**Calculated maximum gap near the Fermi level and change in volume per atom of point defects in crystals that contain sulfur**

Below, 10 point defects in crystals that contain sulfur are compared by their maximum gap near the Fermi level and change in volume per atom. Every entry is a calculated result, obtained with r2SCAN in the unnamed plane-wave code.

<table>
<tr><th>crystal</th><th>crystal structure</th><th>defect</th><th>max. gap near the Fermi level (eV)</th><th>change in volume (%)</th></tr>
<tr><td>ZnS</td><td>P6_3mc</td><td>16.7% Hg</td><td>1.39</td><td>4.886</td></tr>
<tr><td>Li2S</td><td>antifluorite</td><td>Cd-doped, cell of 48 atoms</td><td>3.09</td><td>2.922</td></tr>
<tr><td>MgZnCd2S4</td><td>P3m1</td><td>B-doped, cell of 32 atoms</td><td>2.06</td><td>1.628</td></tr>
<tr><td>ZnHgS2</td><td>P3m1</td><td>Cl-doped, cell of 36 atoms</td><td>0.53</td><td>1.193</td></tr>
<tr><td>ZnCd2S3</td><td>Imm2</td><td>As-doped, cell of 30 atoms</td><td>1.48</td><td>0.804</td></tr>
<tr><td>CdS</td><td>rock salt</td><td>3.7% Lu</td><td>0.85</td><td>0.500</td></tr>
<tr><td>Mg3Pb4Se4S3</td><td>R3m</td><td>8.33% Sn</td><td>0.55</td><td>-0.307</td></tr>
<tr><td>VS2O8</td><td>R3</td><td>N-doped, cell of 33 atoms</td><td>0.68</td><td>-0.476</td></tr>
<tr><td>GaCuHg2S4</td><td>I-4</td><td>10% Ag</td><td>0.36</td><td>-0.551</td></tr>
<tr><td>Cd8Se3S5</td><td>P3m1</td><td>12.5% Al</td><td>0.45</td><td>-1.156</td></tr>
</table>

The maximum gap near the Fermi level and the change in volume per atom tend to increase together. B-doped MgZnCd2S4 and ZnS with 16.7% Hg run against this tendency. B-doped MgZnCd2S4 has the larger maximum gap near the Fermi level (2.06 eV against 1.39 eV), yet its change in volume per atom is smaller (1.628 % against 4.886 %). The tendency is broken once more by CdS with 3.7% Lu in comparison with Cl-doped ZnHgS2. Of the two, CdS with 3.7% Lu shows the larger maximum gap near the Fermi level, 0.85 eV as opposed to 0.53 eV. Its change in volume per atom of 0.500 % is smaller than that of Cl-doped ZnHgS2, which is 1.193 %. The 4 crystals that contain zinc have a mean change in volume per atom of 2.128 %. For the others, the mean is 0.155 %.